### Calculated shear modulus and minimum optical phonon frequency of crystals of space group Pmm2

This table collects shear modulus and minimum optical phonon frequency for 10 crystals of space group Pmm2, each calculated with PET-MAD-S 1.6 in UPET.

```
crystal    shear modulus (GPa)  min. optical phonon at Γ (cm⁻¹)
In2CuAg5                 27.06                               64
ZrWC2                   137.14                              132
TiTaSi2                  75.45                              134
ZrHf2TiN4               134.37                              107
GaInBiAs                 24.27                               50
TiMoN2                  191.18                              245
AlGa7Sb8                 28.05                               45
MgGa2GeN4                98.15                              144
Zr3Nb3Ga2                48.82                               81
CaCdAsI                   5.49                               30
```

The minimum optical phonon frequency is highest for TiMoN2 and lowest for CaCdAsI, at 245 cm⁻¹ and 30 cm⁻¹ respectively. As a rule, the entries with a higher minimum optical phonon frequency are also those with a higher shear modulus.

TiTaSi2 and ZrHf2TiN4 go against this: TiTaSi2 has the higher minimum optical phonon frequency of the two (134 cm⁻¹ against 107 cm⁻¹), yet its shear modulus is lower, 75.45 GPa against 134.37 GPa. The mean minimum optical phonon frequency is 165 cm⁻¹ among the 3 crystals that contain nitrogen and 77 cm⁻¹ among the others.